**Band gaps of crystals of space group P-3m1: calculated values**

Below are 10 crystals of space group P-3m1. Their band gaps were computed at the GLLB-SC level with GPAW. All crystal structures had been optimized with PBEsol before the calculations. The calculations do not produce the mean atomic mass. That value is fixed by the composition of each crystal.

| crystal | band gap (eV) | mean atomic mass (u) |
|---|---|---|
| ScAgSe2 | 1.5 | 77.69 |
| Pb3Te2Se | 1.1 | 159.30 |
| Ca3Sb2 | 1.2 | 72.75 |
| BaZn2F6 | 7.1 | 42.45 |
| Y2O3 | 7.6 | 45.16 |
| BaCa2As2 | 2.9 | 73.47 |
| Ca2NCl | 4.6 | 32.40 |
| Ga2InN3 | 1.7 | 49.38 |
| Cs4CuRhC4 | 2.3 | 74.61 |
| Ca2NF | 4.2 | 28.29 |

A tendency appears when we sort by the mean atomic mass. As the mean atomic mass becomes higher, the band gap mostly becomes smaller. An example against the trend is Y2O3 compared with Ca2NF. With 45.16 u against 28.29 u, Y2O3 has the higher mean atomic mass. Its band gap, however, is larger: 7.6 eV against 4.2 eV.

Next, compare BaCa2As2 with Ga2InN3. This comparison also goes against the tendency. The mean atomic mass is 73.47 u for BaCa2As2 and 49.38 u for Ga2InN3, so the mean atomic mass of BaCa2As2 is higher. The band gap is 2.9 eV for BaCa2As2 and 1.7 eV for Ga2InN3. Thus the band gap of BaCa2As2 is larger than that of Ga2InN3. The band gap ranges from 1.1 eV for Pb3Te2Se to 7.6 eV for Y2O3. So Y2O3 has the largest value, and Pb3Te2Se has the smallest.